Using SevenNet-0 in SevenNet 0.13.0, substitution energy and distance to the site's neighbours were calculated for 14 gallium-doped crystals, and the table gives the results.

\begin{tabular}{lrrrr}
\hline
crystal & crystal structure & defect & substitution energy (eV) & mean distance to neighbours (Å) \\
\hline
MgCuO2 & P2\_1/m & Ga-doped, cell of 32 atoms & -2.590 & 1.9571 \\
WN & wurtzite & Ga-doped, cell of 36 atoms & 0.145 & 1.9743 \\
AlInCdO4 & Imma & Ga-doped, cell of 28 atoms & -0.644 & 1.9750 \\
Mg3MoN4 & Pmn2\_1 & Ga-doped, cell of 32 atoms & 1.149 & 2.0050 \\
GeSn3O8 & P2 & Ga-doped, cell of 24 atoms & 0.995 & 2.0350 \\
MgCdC2O6 & R-3 & Ga-doped, cell of 40 atoms & 2.998 & 2.0350 \\
InCuO2 & R-3m & Ga-doped, cell of 28 atoms & -0.545 & 2.0448 \\
Ge2SiN4 & Imma & Ga-doped, cell of 28 atoms & 2.835 & 2.0486 \\
MgZn2CdS4 & R3m & Ga-doped, cell of 32 atoms & 0.252 & 2.3656 \\
Si2Ge3Sn & P3m1 & Ga-doped, cell of 24 atoms & -0.388 & 2.4537 \\
FeCo2Ni & P4/mmm & Ga-doped, cell of 32 atoms & -0.180 & 2.5250 \\
Al3Pt2 & P-3m1 & Ga-doped, cell of 30 atoms & 0.680 & 2.6479 \\
Cr2AlC & P6\_3/mmc & Ga-doped, cell of 32 atoms & 0.176 & 2.7536 \\
CaAg & Cmcm & Ga-doped, cell of 24 atoms & -0.134 & 3.1080 \\
\hline
\end{tabular}

In this table the distance to the site's neighbours and the substitution energy show no clear relation. For these energies, the defects are neutral and the pure elements serve as the source and sink of atoms.